We calculated the densities of states near the Fermi level of 10 crystals that contain zirconium with r2SCAN, using GPAW, and collected the results in the table below. The mean atomic mass is not a calculated result. It follows from the formula.

```
crystal     structure  DOS within 0.2 eV of the Fermi level (states/eV per atom)  mean atomic mass (u)
Zr2NbO6         P-3m1                                                      0.744                 41.26
Zr2TiWSi4          Pm                                                      0.475                 65.81
ZrWMo            Imma                                                      0.463                123.67
ZrW2MoN4         P3m1                                                      0.352                 76.36
Zr3TaAl2C2       P3m1                                                      0.344                 66.58
ZrTaNbN3         Imm2                                                      0.327                 67.85
Zr3VC4          Pm-3m                                                      0.323                 46.58
ZrHf5O2            C2                                                      0.290                126.96
ZrHfSiGe       P2_1/m                                                      0.284                 92.61
ZrTi2VC4         C2/m                                                      0.268                 35.74
```

Of all entries, Zr2NbO6 has the highest density of states near the Fermi level (0.744 states/eV per atom) and ZrTi2VC4 the lowest density of states near the Fermi level (0.268 states/eV per atom). Sorting by density of states near the Fermi level leaves the mean atomic mass scattered without a visible pattern.